Crystals of three elements: density, mean nearest-neighbour distance and formation energy

For 7 crystals of three elements, I calculated the density, mean nearest-neighbour distance and formation energy with r2SCAN in VASP 6.6.1. The results are in the table below.

| crystal | density (g/cm³) | mean nearest-neighbour distance (Å) | formation energy (eV/atom) |
|---|---|---|---|
| GaIn7Sb8 (P-4m2) | 5.57 | 2.8109 | -0.23 |
| Cd3Se2S (P-3m1) | 6.60 | 2.7962 | -0.66 |
| HfSnSe4 (Cmmm) | 6.36 | 2.6411 | -0.81 |
| KCdI3 (cubic perovskite) | 4.21 | 3.2180 | -1.15 |
| ZrHf4C5 (Immm) | 11.43 | 2.3179 | -1.16 |
| ScAlN2 (Pmn2_1) | 3.48 | 1.9439 | -1.76 |
| TaNb3O8 (Pmmm) | 6.90 | 2.0078 | -2.81 |

The formation energy and the mean nearest-neighbour distance tend to rise together: crystals with a higher formation energy mostly show a larger mean nearest-neighbour distance. This does not hold for Cd3Se2S and KCdI3. The formation energy of Cd3Se2S is higher, at -0.66 eV/atom against -1.15 eV/atom, but its mean nearest-neighbour distance is smaller, at 2.7962 Å against 3.2180 Å. Although the formation energy of KCdI3 and that of ZrHf4C5 are almost equal, at -1.15 eV/atom and -1.16 eV/atom, their mean nearest-neighbour distance differs clearly: 3.2180 Å against 2.3179 Å. The formation energy is highest for GaIn7Sb8 and lowest for TaNb3O8, at -0.23 eV/atom and -2.81 eV/atom.